Calculations with GLLB-SC, carried out in GPAW 26.7.0, provide the effective electron mass and band gap of the 16 crystals that contain sulfur listed in the table below. Prior to these calculations, the crystal structures were relaxed with PBEsol. Whereas the other quantities were calculated, the mean atomic mass is fixed by the chemical formula.

| crystal | electron mass (mₑ) | band gap (eV) | mean atomic mass (u) |
|---|---|---|---|
| RuSbS (P2_1/c) | 1.6 | 1.425 | 85 |
| ZrTiS4 (I-4) | 1.2 | 2.841 | 45 |
| SiPbS4 (I-4) | 0.7 | 1.857 | 61 |
| FeS2 (Pa-3) | 0.4 | 1.448 | 40 |
| AgBiS2 (R-3m) | 0.3 | 1.278 | 95 |
| ZnAl2S4 (spinel) | 0.3 | 4.019 | 35 |
| ZrS2 (P4_2/nmc) | 0.2 | 1.761 | 52 |
| Mg2Cd4SeS5 (P3m1) | 0.2 | 2.198 | 61 |
| MgZn2SeS2 (P3m1) | 0.2 | 3.253 | 50 |
| MgCu2SnS4 (I-4) | 0.2 | 1.507 | 50 |
| NaBiS2 (I4_1/amd) | 0.2 | 1.647 | 74 |
| Zn2Cd2SeS3 (Fmm2) | 0.2 | 2.447 | 66 |
| Cd6SeS5 (P3m1) | 0.2 | 1.908 | 76 |
| ZnHgS2 (Pmn2_1) | 0.1 | 1.439 | 83 |
| Zn3Cd3Te5S (Cm) | 0.1 | 1.348 | 100 |
| Cd3TeSeS (Cm) | 0.1 | 1.291 | 96 |

The largest band gap in the table belongs to ZnAl2S4, at 4.019 eV, while the smallest is that of AgBiS2, at 1.278 eV. In most cases, a larger band gap is accompanied by a lower mean atomic mass.

The tendency does not hold for Zn2Cd2SeS3 and FeS2. The band gap is 2.447 eV for Zn2Cd2SeS3 and 1.448 eV for FeS2, but the mean atomic mass of Zn2Cd2SeS3, 66 u, is higher than the 40 u of FeS2. RuSbS and FeS2 have nearly the same band gap (1.425 eV and 1.448 eV), yet their mean atomic mass differs clearly (85 u against 40 u). Separating the 5 crystals that contain zinc from the remainder gives mean values of the band gap of 2.501 eV and 1.742 eV, respectively.